For 12 crystals that contain selenium, the mean nearest-neighbour distance, density and formation energy were calculated with VASP at the rev-vdW-DF2 level. The results are given in the table. The mean atomic mass is not a result of the calculations but follows directly from the chemical formula.

| crystal | mean nearest-neighbour distance (Å) | density (g/cm³) | mean atomic mass (u) | formation energy (eV/atom) |
|---|---|---|---|---|
| PtSn3SeS7 (P3m1) | 2.56 | 5.3 | 71 | -0.467 |
| PdSeS (P2_1/c) | 2.30 | 5.9 | 72 | -0.303 |
| SnSeS (Pc) | 2.49 | 4.4 | 77 | -0.326 |
| GeSn2Se4S2 (P3m1) | 2.65 | 5.3 | 77 | -0.312 |
| Ga7InTe3Se5 (P3m1) | 2.54 | 5.2 | 86 | -0.427 |
| Hf2Si2SeS (P4mm) | 2.64 | 8.4 | 87 | -1.143 |
| VPt3Se7S (P3m1) | 2.51 | 8.3 | 102 | -0.456 |
| PtWSnSe6 (P3m1) | 2.61 | 7.8 | 108 | -0.261 |
| NbTlTe2Se2 (P-6m2) | 2.84 | 7.6 | 118 | -0.096 |
| TaPtTe2Se2 (P2/m) | 2.64 | 8.5 | 132 | -0.334 |
| SnPb2TeSe2 (P3m1) | 3.08 | 7.5 | 136 | -0.477 |
| Hg4SnTeSe4 (R3m) | 2.88 | 9.0 | 136 | -0.146 |

The mean nearest-neighbour distance ranges from 2.30 Å for PdSeS to 3.08 Å for SnPb2TeSe2. A tendency is observed for the mean atomic mass to be higher where the mean nearest-neighbour distance is larger. A departure from this tendency is seen for GeSn2Se4S2 and VPt3Se7S. Although the mean nearest-neighbour distance of GeSn2Se4S2 (2.65 Å) is larger than that of VPt3Se7S (2.51 Å), its mean atomic mass is lower, at 77 u against 102 u. A further exception is observed for PtSn3SeS7 and SnSeS: the mean nearest-neighbour distance of PtSn3SeS7 is larger (2.56 Å against 2.49 Å), but its mean atomic mass is lower than that of SnSeS (71 u against 77 u).